# Calculated densities of crystals of space group P3m1

Using r2SCAN in VASP, we calculated the densities of 17 crystals of space group P3m1, and the results are collected in the table below. Mean atomic masses come straight from the formulae rather than from the calculations.

```
crystal,mean atomic mass (u),density (g/cm³)
TaW5CN5,98.52,15.1
TaW5N6,98.68,13.7
Ni2Cu3Au4Sn3,121.00,11.9
Hf5Ge3PbC3,112.80,9.3
ZrNb2Mo3N6,54.08,8.4
AlWAsC,74.44,7.7
GaAuSe2,106.16,6.8
ScCdCuO3,44.82,6.3
InBN2,38.41,6.0
MgHgTe2,120.02,5.7
Al3In3PN5,43.87,5.1
Zn2TeS,72.60,5.0
Mn5HgSe2S4,63.46,4.4
YAlAs2,66.43,3.9
Al3AsPN,33.47,3.2
Al2BP3,26.28,2.5
TiSi2SnO8,29.23,2.3
```

Of all the crystals here, TaW5CN5 has the highest density, at 15.1 g/cm³, and TiSi2SnO8 the lowest density, at 2.3 g/cm³. As a loose trend, the mean atomic mass is higher in those crystals whose density is higher. The comparison of ZrNb2Mo3N6 with MgHgTe2 goes against the trend. With 8.4 g/cm³ to 5.7 g/cm³, ZrNb2Mo3N6 has the higher density, but with 54.08 u to 120.02 u, its mean atomic mass is the lower of the two. The volume per atom explains why MgHgTe2 falls behind ZrNb2Mo3N6 on density despite its heavier atoms. At 34.669 Å³ against 10.635 Å³, the extra room more than offsets the extra mass. The 3 crystals that contain tungsten have a mean density of 12.2 g/cm³, against 5.8 g/cm³ for the rest.